**Calculated elastic constant C13 and Grüneisen parameter for crystals of space group P-4m2**

Below are elastic constant C13 and Grüneisen parameter of 7 crystals of space group P-4m2. We calculated them with VASP at the PBEsol level.

| crystal | C13 (GPa) | Grüneisen parameter at 300 K |
|---|---|---|
| Zn4Se3S | 55.96 | 0.80 |
| Ga3InSb4 | 36.23 | 0.71 |
| AlIn3As4 | 45.76 | 0.60 |
| AlIn3P4 | 56.09 | 0.57 |
| AlIn3Sb4 | 34.46 | 0.56 |
| ZnCd2HgSe4 | 48.53 | 0.47 |
| Cd4Se3S | 48.53 | 0.44 |

The largest Grüneisen parameter in the table belongs to Zn4Se3S, at 0.80. The smallest belongs to Cd4Se3S, at 0.44. The Grüneisen parameter does not follow the elastic constant C13 in any obvious way.